**Calculated formation energy and net spin moment per atom for crystals that contain gadolinium**

This covers 7 crystals that contain gadolinium. For each one the table gives formation energy and net spin moment per atom, calculated with PBE+U in VASP 6.6.1.

| crystal | formation energy (eV/atom) | net moment per atom (μB) |
|---|---|---|
| LiGdF4 (Cmcm) | -3.99 | 1.167 |
| GdReClO4 (P-1) | -2.61 | 1.143 |
| SrGdSi4N7 (P6_3mc) | -1.42 | 0.538 |
| Sr2GdAu2 (Pnnm) | -0.61 | 0.000 |
| GdOsB2 (Pnma) | -0.48 | 1.753 |
| Gd2In8Pt (P4/mmm) | -0.43 | 1.319 |
| Gd6Al23B (I4/mmm) | -0.25 | 0.000 |

I looked for a relation between net spin moment per atom and formation energy. In this table there isn't a clear one.